Band gaps of crystals of space group Cm

The values in this table are calculated band gaps for 6 crystals of space group Cm, obtained with optB88-vdW as implemented in CP2K 2026.2. Geometries were taken from a prior relaxation with r2SCAN+rVV10. Unlike the other columns, the mean atomic mass follows directly from each formula.

```
crystal,mean atomic mass (u),band gap (eV)
W4Te5Se3,134.2,0.89
W4Te5S3,122.5,0.78
Ta4Te5S3,121.5,0.00
Ge2Sb4Te7Se,114.6,0.24
WMo3Te5S3,100.5,0.47
Nb4Te5S3,92.2,0.00
```

Where the band gap is larger, the mean atomic mass is mostly higher too. WMo3Te5S3 departs from this pattern relative to Ta4Te5S3. Its band gap is larger, 0.47 eV against 0.00 eV, while its mean atomic mass is lower, 100.5 u against 121.5 u.